Calculations with PBE, carried out in VASP, gave the mean nearest-neighbour distance and density of 10 crystals of space group I-4m2 shown in the table.

```json
[
  {"crystal": "LuTaSi2O8", "mean nearest-neighbour distance (Å)": 1.724, "density (g/cm³)": 6.8},
  {"crystal": "NbFeO4", "mean nearest-neighbour distance (Å)": 1.982, "density (g/cm³)": 4.7},
  {"crystal": "Ga2InN3", "mean nearest-neighbour distance (Å)": 2.015, "density (g/cm³)": 6.3},
  {"crystal": "Si2Sn", "mean nearest-neighbour distance (Å)": 2.512, "density (g/cm³)": 3.8},
  {"crystal": "BaNiCuP2", "mean nearest-neighbour distance (Å)": 2.522, "density (g/cm³)": 5.6},
  {"crystal": "Si2Pb", "mean nearest-neighbour distance (Å)": 2.557, "density (g/cm³)": 5.4},
  {"crystal": "NbAl2Ga", "mean nearest-neighbour distance (Å)": 2.709, "density (g/cm³)": 5.7},
  {"crystal": "CdHgTeSe", "mean nearest-neighbour distance (Å)": 2.751, "density (g/cm³)": 6.4},
  {"crystal": "Al2In3Sb5", "mean nearest-neighbour distance (Å)": 2.775, "density (g/cm³)": 4.9},
  {"crystal": "Pb5Te2S3", "mean nearest-neighbour distance (Å)": 2.964, "density (g/cm³)": 5.6}
]
```

The mean nearest-neighbour distance ranged from 1.724 Å for LuTaSi2O8 to 2.964 Å for Pb5Te2S3. No clear relation between the mean nearest-neighbour distance and the density was found in this table. For Si2Sn and Si2Pb, the mean nearest-neighbour distance was almost equal, 2.512 Å versus 2.557 Å, while the density was 3.8 g/cm³ for Si2Sn and 5.4 g/cm³ for Si2Pb.